# Computed volume per atom and density for crystals of space group P6_3/mmc

The table lists the volume per atom and density of 14 crystals of space group P6_3/mmc, calculated with r2SCAN in the unnamed plane-wave code. The mean atomic mass is given by the composition and needs no calculation.

```
crystal,volume per atom (Å³),density (g/cm³),mean atomic mass (u)
K,76.4,0.8,39.1
Sr3Y,48.3,3.0,87.9
BiTe,41.4,6.7,168.3
PbSe,36.0,6.6,143.1
CaSe,31.9,3.1,59.5
Sb,27.1,7.5,121.8
GaSe,25.5,4.8,74.3
SiSe3,25.4,4.3,66.2
Mg,22.6,1.8,24.3
PbP3,22.1,5.6,75.0
ZnS,19.9,4.1,48.7
WS2,19.1,7.2,82.7
MoS2,19.0,4.7,53.4
BeC2,11.5,1.6,11.0
```

Of all entries, Sb has the highest density (7.5 g/cm³) and K the lowest density (0.8 g/cm³). The density and the mean atomic mass tend to rise together across the table. MoS2 and Sr3Y are one exception to this tendency: MoS2 has the higher density (4.7 g/cm³ against 3.0 g/cm³), yet its mean atomic mass is lower (53.4 u against 87.9 u). The lower density of Sr3Y does not come from lighter atoms, since its atoms are the heavier ones. It comes from the room they take up. The volume per atom is 48.3 Å³ for Sr3Y and 19.0 Å³ for MoS2. Since density is mass over volume per atom, this settles the comparison.